For 14 crystals with the zinc-blende structure, I calculated the density, Debye temperature and volume per atom with r2SCAN+D3(BJ), using VASP 6.6.1. The values are collected below.

| crystal | density (g/cm³) | elastic Debye temperature (K) | volume per atom (Å³) |
|---|---|---|---|
| SiC | 3.26 | 1201 | 10.226 |
| BP | 3.02 | 1111 | 11.493 |
| AlP | 2.38 | 569 | 20.233 |
| SnC | 6.77 | 483 | 16.034 |
| GaP | 4.18 | 457 | 19.993 |
| AlAs | 3.75 | 408 | 22.565 |
| GaAs | 5.35 | 348 | 22.433 |
| InP | 4.77 | 306 | 25.377 |
| AlSb | 4.24 | 298 | 29.135 |
| GaSb | 5.60 | 260 | 28.374 |
| InAs | 5.61 | 249 | 28.087 |
| InSb | 5.67 | 204 | 34.671 |
| CdSe | 5.58 | 179 | 28.452 |
| CdTe | 5.74 | 160 | 34.691 |

CdTe shows the lowest Debye temperature (160 K), and SiC the highest (1201 K). On the whole, the Debye temperature runs against the volume per atom: where the volume per atom is larger, the Debye temperature is usually lower. An exception is AlSb: its volume per atom (29.135 Å³) is larger than that of InAs (28.087 Å³), yet its Debye temperature (298 K) is higher than that of InAs (249 K). The Debye temperature falls at every step of the series BP 1111 K, AlP 569 K, GaP 457 K, InP 306 K, in which one element descends its group.